**A comparison of formation energy, mean nearest-neighbour distance and Fermi velocity across crystals of space group R-3m**

Calculations with PBEsol in VASP 6.6.1 provide the formation energy, mean nearest-neighbour distance and Fermi velocity of 10 crystals of space group R-3m, which are set out in the table below.

```
crystal,formation energy (eV/atom),mean nearest-neighbour distance (Å),mean Fermi velocity (×10⁵ m/s)
MgCd3,-0.0313,3.00,10.969
VCdBi2,0.2837,2.91,3.468
MgSiSb2,0.0309,2.82,7.447
AlGa,0.0235,2.81,14.169
MgHgSe2,-0.6003,2.77,3.538
NiAu,0.1704,2.64,2.895
CeTiS2,-1.6980,2.56,2.147
AlCo2Rh,-0.0697,2.49,2.266
TaWB2,-0.4439,2.24,5.314
Ti2NO,-2.3238,2.08,5.362
```

Looking across the table, the mean nearest-neighbour distance is mostly larger where the formation energy is higher, even if this does not hold for every pair of crystals. The comparison between NiAu and MgCd3 does not fit this picture. The formation energy of NiAu is 0.1704 eV/atom, higher than the -0.0313 eV/atom of MgCd3, but the mean nearest-neighbour distance of NiAu is smaller, at 2.64 Å compared with 3.00 Å. A further exception is found for AlCo2Rh and MgHgSe2. Of the two, AlCo2Rh has the higher formation energy (-0.0697 eV/atom against -0.6003 eV/atom), yet its mean nearest-neighbour distance of 2.49 Å is smaller than the 2.77 Å of MgHgSe2. The largest mean nearest-neighbour distance in the table is found for MgCd3, namely 3.00 Å, and the smallest for Ti2NO, namely 2.08 Å.